Values of ionisation energy, band gap and electron affinity for 8 films with (11-20) faces are given below. They were computed with GPAW 26.7.0 using PBE+D3(BJ). Before the property calculations, each structure was relaxed with PBEsol.

| crystal | crystal structure | film | ionisation energy (eV) | band gap (eV) | electron affinity (eV) |
|---|---|---|---|---|---|
| GaSb(11-20) | wurtzite | 8.6 Å | 4.62 | 1.0 | 3.62 |
| GaIn2AsN2(11-20) | P3m1 | 5.4 Å | 4.66 | 0.2 | 4.45 |
| In3As2P(11-20) | P3m1 | 8.5 Å | 4.91 | 1.1 | 3.81 |
| GaAlAs2(11-20) | R3m | 6.0 Å | 5.17 | 0.2 | 4.93 |
| GaInN2(11-20) | P3m1 | 8.4 Å | 5.39 | 0.8 | 4.60 |
| CdTe(11-20) | wurtzite | 9.2 Å | 5.40 | 1.7 | 3.70 |
| K2BrCl(11-20) | R-3m | 6.8 Å | 5.50 | 3.9 | 1.64 |
| BeCdSeS(11-20) | R3m | 5.8 Å | 5.98 | 2.3 | 3.64 |

Ionisation energy: maximum 5.98 eV for BeCdSeS(11-20), minimum 4.62 eV for GaSb(11-20). Crystals with a larger band gap tend to have a higher ionisation energy. The tendency does not hold for GaSb(11-20) compared with GaAlAs2(11-20). Although GaSb(11-20) has the larger band gap (1.0 eV, against 0.2 eV for GaAlAs2(11-20)), its ionisation energy of 4.62 eV is lower than the 5.17 eV of GaAlAs2(11-20). The tendency also fails for In3As2P(11-20) relative to GaInN2(11-20). With band gap values of 1.1 eV and 0.8 eV, In3As2P(11-20) has the larger band gap, whereas its ionisation energy of 4.91 eV is lower than the value of 5.39 eV for GaInN2(11-20). For the 4 entries that contain gallium, the mean ionisation energy is 4.96 eV. It is 5.45 eV for all other entries.